### Results for crystals of space group Cm that contain arsenic: formation energy and mean nearest-neighbour distance

Calculations with PBE in VASP were carried out for 9 crystals of space group Cm that contain arsenic. The table gives the resulting formation energy and mean nearest-neighbour distance. The mean atomic mass is obtained from the composition and does not depend on the calculations.

\begin{tabular}{lrrr}
\hline
crystal & formation energy (eV/atom) & mean nearest-neighbour distance (Å) & mean atomic mass (u) \\
\hline
Al2In4Sb3As3 & -0.192 & 2.6595 & 92 \\
AlGa5Sb5As & -0.167 & 2.6293 & 88 \\
GaIn5Sb2As3P & -0.186 & 2.6274 & 95 \\
In8SbAsP6 & -0.197 & 2.6001 & 81 \\
Al2Ga2Sb3As & -0.205 & 2.5975 & 79 \\
TaNbAsP & -0.795 & 2.5608 & 95 \\
Ga2In6SbAsP6 & -0.228 & 2.5167 & 76 \\
Al5GaAs3P3 & -0.523 & 2.4109 & 44 \\
AlIn5AsPN4 & -0.039 & 2.1801 & 64 \\
\hline
\end{tabular}

Of the crystals in the table, Al2In4Sb3As3 has the largest mean nearest-neighbour distance at 2.6595 Å, and AlIn5AsPN4 the smallest at 2.1801 Å. A higher mean atomic mass mostly goes together with a larger mean nearest-neighbour distance in this table. Not every pair follows the trend, however. TaNbAsP has a higher mean atomic mass than AlGa5Sb5As, with 95 u compared with 88 u, but its mean nearest-neighbour distance of 2.5608 Å is smaller than the 2.6293 Å of AlGa5Sb5As.